For this exercise, 13 point defects in crystals that contain silicon were calculated with HSE06 in the unnamed plane-wave code, and the table gives their distance to the site's neighbours and gap between filled and empty levels.

| crystal | crystal structure | defect | mean distance to neighbours (Å) | gap between filled and empty levels (eV) |
|---|---|---|---|---|
| SiO2 | P4_12_12 | H-doped, cell of 48 atoms | 1.8749 | 2.9 |
| Si2N2O | Cmc2_1 | 25% Ru | 1.9095 | 2.4 |
| Mg2SiO4 | P-3m1 | 12.5% In | 2.0479 | 2.1 |
| In2Si2O7 | C2/m | Zn-doped, cell of 33 atoms | 2.1513 | 1.2 |
| ZnAg2SiS4 | Pc | Ge-doped, cell of 32 atoms | 2.2239 | 2.8 |
| ZnCu2SiTe4 | I-42m | S-doped, cell of 32 atoms | 2.3465 | 1.1 |
| SiC | R3m | 14.3% S | 2.3614 | 0.2 |
| Si6Ge3Sn | Imm2 | Ga-doped, cell of 30 atoms | 2.4226 | 0.0 |
| BaSi2 | Pnma | Ru-doped, cell of 24 atoms | 2.4410 | 0.3 |
| Ag2HgSiS4 | I-42m | Ga-doped, cell of 32 atoms | 2.5060 | 0.0 |
| CdCuAgSiTe4 | I-4 | Au-doped, cell of 40 atoms | 2.7567 | 0.0 |
| Cu2HgSiTe4 | I-42m | Ag-doped, cell of 40 atoms | 2.7875 | 0.0 |
| Sr3SiO | Imma | Ge-doped, cell of 40 atoms | 3.5748 | 0.6 |

A mean gap between filled and empty levels of 1.8 eV is found for the 5 crystals that contain oxygen, and one of 0.6 eV for the rest. Here the gap between filled and empty levels and the distance to the site's neighbours tend to move in opposite directions. A case that runs against it is Ge-doped Sr3SiO, whose gap between filled and empty levels of 0.6 eV exceeds the 0.0 eV of Ga-doped Si6Ge3Sn, while its distance to the site's neighbours of 3.5748 Å is larger than the value for Ga-doped Si6Ge3Sn, 2.4226 Å.